The Poisson's ratio, transverse speed of sound and formation energy of 12 crystals that contain tellurium were calculated with optB88-vdW in CP2K 2026.2 and are listed below.

```
crystal,Poisson's ratio,transverse speed of sound (km/s),formation energy (eV/atom)
HgPbTe2 (R-3m),0.366,1.2,-0.267
PdTe (zinc blende),0.489,0.5,-0.020
KLaTe2 (R-3m),0.241,1.9,-1.577
PdTe (NiAs type),0.397,1.6,-0.252
GeSn2Te2Se (P-3m1),0.219,2.3,-0.293
SnPbTeS (P4/mmm),0.247,2.0,-0.420
LiTaTe2 (P6_3/mmc),0.241,2.1,-0.567
CsLaTe2 (R-3m),0.264,1.8,-1.588
Cd4Te3S (Pm-3m),0.305,1.9,-0.404
SnPb3Te4 (Pm-3m),0.241,1.8,-0.412
ZrSiTe (P4/nmm),0.193,2.6,-0.779
LaTlTe2 (R-3m),0.262,1.6,-1.188
```

Crystals with a higher transverse speed of sound mostly have a lower Poisson's ratio. Counterexample: SnPbTeS and SnPb3Te4. Transverse speed of sound: 2.0 km/s and 1.8 km/s. Poisson's ratio: 0.247 and 0.241. So SnPbTeS has the higher transverse speed of sound and yet the higher Poisson's ratio. The tendency fails for Cd4Te3S and LaTlTe2 too: with 1.9 km/s against 1.6 km/s, Cd4Te3S has the higher transverse speed of sound, but with 0.305 against 0.262, its Poisson's ratio is higher than that of LaTlTe2. ZrSiTe has the highest transverse speed of sound in the table, 2.6 km/s, and PdTe (zinc blende) the lowest, 0.5 km/s.